# Calculated band gaps of crystals of space group Cmcm

Calculations with PBE, carried out in CP2K, yielded the band gaps of the 8 crystals of space group Cmcm shown in the table. The geometries were taken from an earlier relaxation with PBEsol. The column of mean atomic mass is taken from the formulae and does not depend on the calculations. Measured band gaps are usually larger than those calculated with PBE.

| crystal | mean atomic mass (u) | band gap (eV) |
|---|---|---|
| SrNbO3 | 45.70 | 0.00 |
| WC | 97.93 | 0.00 |
| YAlGe | 62.84 | 0.00 |
| NbCuO3 | 40.89 | 0.17 |
| Y2TlCuS4 | 71.75 | 0.75 |
| Li2CrO4 | 18.55 | 2.38 |
| LiH2ClO | 12.08 | 5.66 |
| Li2SO4 | 15.71 | 6.26 |

Averaged over the 3 crystals that contain lithium, the band gap is 4.77 eV, compared with 0.18 eV for the rest of the table. In most cases, the mean atomic mass is lower where the band gap is larger. One departure is seen for Y2TlCuS4, whose band gap of 0.75 eV is larger than the 0.00 eV of SrNbO3, while its mean atomic mass of 71.75 u is higher than the 45.70 u of SrNbO3.